For 8 crystals that contain carbon I calculated the volume per atom, density and density of states near the Fermi level with SCAN, using GPAW. The results are in the table below. I took the mean atomic mass straight from the formula, not from the calculations.

```
crystal    structure  volume per atom (Å³)  mean atomic mass (u)  density (g/cm³)  DOS within 0.2 eV of the Fermi level (states/eV per atom)
Si7C           P-43m                 17.25                    26             2.51                                                       0.03
YMg2AsC         P4mm                 18.61                    45             4.01                                                       0.07
SiC        rock salt                  8.20                    20             4.06                                                       0.11
YMg2SbC       P4/mmm                 19.43                    54             4.64                                                       0.10
TiC        rock salt                 10.11                    30             4.92                                                       0.13
ZrC        rock salt                 12.97                    52             6.61                                                       0.13
MoC          WC type                 10.27                    54             8.73                                                       0.20
WC       zinc blende                 12.62                    98            12.88                                                       0.48
```

Density ranges from 2.51 g/cm³ for Si7C up to 12.88 g/cm³ for WC. As a rule, the higher the density of states near the Fermi level, the higher the density, although the trend is not strict. SiC does not fit the trend. Compared with YMg2SbC, its density of states near the Fermi level is higher (0.11 states/eV per atom against 0.10 states/eV per atom), while its density is lower (4.06 g/cm³ against 4.64 g/cm³).